# Mean nearest-neighbour distance and electron affinity of films that contain rubidium

Each of the 14 films that contain rubidium in the table was calculated with PBE using VASP, and the columns give their mean nearest-neighbour distance and electron affinity.

```
crystal          crystal structure                     film  mean nearest-neighbour distance (Å)  electron affinity (eV)
RbBr(110)                rock salt                    9.9 Å                               3.3931                   1.763
RbLaO2(11-20)                 R-3m                    3.8 Å                               2.3308                   1.200
Rb2TiCl6(111)                Fm-3m                    5.9 Å                               2.6021                   4.466
CsRbF2(11-20)                 R-3m                    8.4 Å                               2.7552                   0.909
CsRb2Cl3(001)                    –  11 Å, Rb at the surface                               3.3951                   1.524
Rb2KBi(0001)                     –   12 Å, K at the surface                               3.7979                   2.298
RbAlO2(010)                 Pna2_1                   11.9 Å                               2.0277                   1.712
Rb3Bi(0001)                      –  12 Å, Rb at the surface                               3.8385                   2.115
CsRbLu2Se4(010)               C2/m                    8.4 Å                               2.9148                   2.189
CsRb2Bi(0001)                    –  12 Å, Cs at the surface                               3.8741                   1.843
CsRbPtCl6(110)               F-43m                    3.7 Å                               2.5887                   4.329
Rb2BrCl(110)                P4/mmm                    8.7 Å                               3.4659                   1.549
RbLaCl4(11-20)                R-3m                    5.1 Å                               2.8466                   2.608
Rb2SnF6(10-10)               P-3m1                   21.4 Å                               2.2234                   2.313
```

No clear trend links the electron affinity to the mean nearest-neighbour distance among the entries listed. Rb2KBi(0001) and Rb2SnF6(10-10) have nearly the same electron affinity (2.298 eV and 2.313 eV), but clearly different values of mean nearest-neighbour distance, 3.7979 Å and 2.2234 Å. The largest mean nearest-neighbour distance in the table belongs to CsRb2Bi(0001) (3.8741 Å), the smallest to RbAlO2(010) (2.0277 Å).